For each of 13 crystals that contain indium, we calculated the mean nearest-neighbour distance, elastic constant C11 and bulk modulus with r2SCAN+SOC, using the unnamed code, and the results are collected in the table below. Whether all of these crystals can be made is not something these calculations can answer. Some of them exist only on paper.

| crystal | mean nearest-neighbour distance (Å) | C11 (GPa) | bulk modulus (GPa) |
|---|---|---|---|
| GaInBiAs (R3m) | 2.58 | 83 | 46.89 |
| InSb (rock salt) | 3.05 | 114 | 54.20 |
| Y2InPb5 (I4/mmm) | 3.38 | 78 | 54.75 |
| GaInSbAs (R3m) | 2.55 | 103 | 54.75 |
| LaIn3 (Cu3Au type) | 3.37 | 93 | 54.96 |
| In4SbAsP2 (R3m) | 2.61 | 99 | 57.10 |
| AlIn2Sb3 (P-3m1) | 2.95 | 79 | 57.32 |
| LuIn3 (Cu3Au type) | 3.22 | 99 | 62.49 |
| InAs (rock salt) | 2.84 | 149 | 72.49 |
| Y2Al5In (I4/mmm) | 3.04 | 167 | 77.39 |
| InP (rock salt) | 2.75 | 165 | 85.68 |
| In4PN3 (P-43m) | 2.24 | 150 | 113.56 |
| InN (rock salt) | 2.33 | 293 | 185.80 |

The elastic constant C11 ranges from 78 GPa for Y2InPb5 up to 293 GPa for InN. A higher bulk modulus and a higher elastic constant C11 tend to go together in these crystals, even if not every crystal fits the pattern.

Look at AlIn2Sb3 and InSb to see that the rule is not strict: AlIn2Sb3 has a higher bulk modulus (57.32 GPa against 54.20 GPa), but a lower elastic constant C11 (79 GPa against 114 GPa). For InN 293 GPa, InP 165 GPa, InAs 149 GPa, InSb 114 GPa, where one element is replaced by the next one down the same group, the elastic constant C11 goes down at each step.